## Calculated basal-plane thermal expansion coefficient at 300 K and bulk modulus of crystals of space group R-3m

For 10 crystals of space group R-3m I ran PBEsol calculations in VASP. The table shows the resulting basal-plane thermal expansion coefficient at 300 K and bulk modulus.

| crystal | basal-plane thermal expansion coefficient at 300 K (×10⁻⁶/K) | bulk modulus (GPa) |
|---|---|---|
| Ca2PCl | 19.2 | 38.91 |
| Li3Al2 | 20.8 | 39.93 |
| NaTiS2 | 17.5 | 67.74 |
| Ir | 6.1 | 388.50 |
| Sr2IN | 17.0 | 46.69 |
| NiRu | 9.0 | 285.01 |
| CdCN2 | 13.0 | 98.18 |
| CoPtO2 | 6.2 | 270.04 |
| ZrHfN2 | 6.2 | 278.54 |
| TiCrC2 | 9.8 | 309.27 |

The bulk modulus ranges from 38.91 GPa for Ca2PCl up to 388.50 GPa for Ir. The basal-plane thermal expansion coefficient at 300 K and the bulk modulus run against each other fairly well: a larger basal-plane thermal expansion coefficient at 300 K mostly means a lower bulk modulus, with some exceptions. One case that doesn't fit is TiCrC2 compared with CoPtO2. The basal-plane thermal expansion coefficient at 300 K of TiCrC2 is 9.8 ×10⁻⁶/K and that of CoPtO2 is 6.2 ×10⁻⁶/K, but the bulk modulus of TiCrC2 (309.27 GPa) is higher than the 270.04 GPa of CoPtO2.